### Results for crystals that contain bismuth: minimum optical phonon frequency, volume per atom and maximum zone-centre phonon frequency without LO shift

For 7 crystals that contain bismuth, the minimum optical phonon frequency, volume per atom and maximum zone-centre phonon frequency without LO shift were calculated with LDA using VASP, and the results are gathered in the following table.

| crystal | min. optical phonon at Γ (cm⁻¹) | volume per atom (Å³) | max. phonon at Γ, no LO shift (cm⁻¹) |
|---|---|---|---|
| GeBiSbSe4 (I-4m2) | -109.60 | 25.8 | 136.2 |
| YPtBi (half-Heusler) | 120.69 | 24.0 | 168.7 |
| TiCo2Bi (Heusler) | -91.48 | 13.9 | 191.8 |
| Al2BiSb (R3m) | 38.76 | 30.0 | 317.2 |
| Ga4BiSb2P (I-4) | 51.86 | 26.1 | 333.5 |
| Al2BiAs (R3m) | 47.03 | 26.6 | 352.3 |
| NaTi2BiO6 (P4mm) | 51.51 | 11.7 | 816.7 |

Within this set, Al2BiSb has the largest volume per atom, at 30.0 Å³, whereas NaTi2BiO6 has the smallest volume per atom, at 11.7 Å³. The minimum optical phonon frequency offers little guidance as to the volume per atom here, since the two show no clear connection across the table. Taken as a group, the 3 crystals that contain antimony show a mean volume per atom of 27.3 Å³, compared with 19.1 Å³ for the others. Where the table of phonon frequencies contains a negative value, this stands for an imaginary frequency. A structure with such a mode is not stable in the form in which it was calculated.